Volume per atom and net spin moment per atom of crystals of space group R-3

Below are 8 crystals of space group R-3 with their volume per atom and net spin moment per atom. All values were calculated with PBEsol using SIESTA 5.4.2.

| crystal | volume per atom (Å³) | net moment per atom (μB) |
|---|---|---|
| Cr2Se3 | 19.7 | 1.2 |
| VOF | 10.6 | 0.7 |
| MgFeO3 | 9.5 | 0.4 |
| Ti3MnS6 | 16.5 | 0.3 |
| NiF3 | 10.5 | 0.3 |
| CaY2CrO6 | 12.4 | 0.2 |
| CoNiO3 | 8.6 | 0.2 |
| FeCu5Sn6 | 18.2 | 0.1 |

Cr2Se3 has the largest volume per atom (19.7 Å³), while CoNiO3 has the smallest volume per atom (8.6 Å³). The data show no evident relation between the net spin moment per atom and the volume per atom. Averaged over the 4 crystals that contain oxygen, the volume per atom is 10.3 Å³. The remaining crystals average 16.2 Å³.